# Calculated formation energy and net spin moment per atom for crystals that contain manganese

Let's look at 10 crystals that contain manganese. We use VASP with PBE+U to calculate their formation energy and net spin moment per atom, and the table sums them up.

```
crystal       structure  formation energy (eV/atom)  net moment per atom (μB)
Hf2MnCdO6        Pmc2_1                       -3.06                       0.0
Y2Mn2O7           Fd-3m                       -2.90                       0.5
Mn3PF12           Im-3m                       -2.90                       0.9
Ba3Sr2Mn5O14      P-3m1                       -2.46                       0.7
Mn4O3F9              C2                       -2.30                       0.8
MgMnFeO4         Pmn2_1                       -2.12                       0.0
VMnCdO4            Cmcm                       -1.98                       0.6
VMn2NiO6         P2_1/m                       -1.89                       0.7
VMnBiO6          P4_2nm                       -1.87                       0.4
MnNi2SeO6            R3                       -1.33                       0.5
```

If we plot formation energy against net spin moment per atom for these crystals, we get no clear pattern. Of all these crystals, Hf2MnCdO6 shows the lowest formation energy at -3.06 eV/atom, while MnNi2SeO6 reaches -1.33 eV/atom, the highest formation energy here. We get a mean formation energy of -1.91 eV/atom for the 3 crystals that contain vanadium and -2.44 eV/atom for all the others.